The rows hold 6 crystals of space group I-42d that contain sulfur. Their lattice parameter a and longitudinal speed of sound are calculated values, obtained with PBEsol in SIESTA 5.4.2.

```
crystal   a (Å)  longitudinal speed of sound (km/s)
SnS2     5.5554                               2.751
GeS2     5.5013                               3.525
Cd2TeS   6.1431                               3.715
Cd2SeS   5.9355                               3.894
LiInS2   5.6836                               4.186
Ga2SiS   5.5536                               5.400
```

No clear link between lattice parameter a and longitudinal speed of sound appears here. At the top for longitudinal speed of sound stands Ga2SiS, with 5.400 km/s. At the bottom stands SnS2, with 2.751 km/s.